For 9 crystals that contain cadmium, the effective electron mass and band gap below were calculated with PBE using SIESTA. Structures had been relaxed with r2SCAN before these calculations.

| crystal | electron mass (mₑ) | band gap (eV) |
|---|---|---|
| ZnCd3HgSe5 (Cm) | 0.04 | 0.41 |
| Cd2HgSeS2 (Cm) | 0.06 | 0.51 |
| Y2CdSe4 (spinel) | 0.16 | 0.63 |
| MnCd3Se4 (Pmm2) | 0.12 | 0.82 |
| ZnCd5Te6 (P31m) | 0.07 | 0.85 |
| Zn2CdSe3 (P3m1) | 0.09 | 0.96 |
| MnCd3Te4 (Pmm2) | 0.13 | 1.03 |
| Mg4ZnCdO6 (Pm) | 0.28 | 2.52 |
| ZnCdW2O8 (P2) | 1.76 | 2.96 |

Band gap and effective electron mass tend to rise together: a larger band gap mostly means a larger effective electron mass. Zn2CdSe3 is an exception: its band gap is larger than that of Y2CdSe4 (0.96 eV against 0.63 eV), yet its effective electron mass is smaller (0.09 mₑ against 0.16 mₑ).

Crystals that contain selenium (5 in the table) average 0.67 eV in band gap, the remaining ones 1.84 eV. The band gap ranges from 0.41 eV for ZnCd3HgSe5 to 2.96 eV for ZnCdW2O8.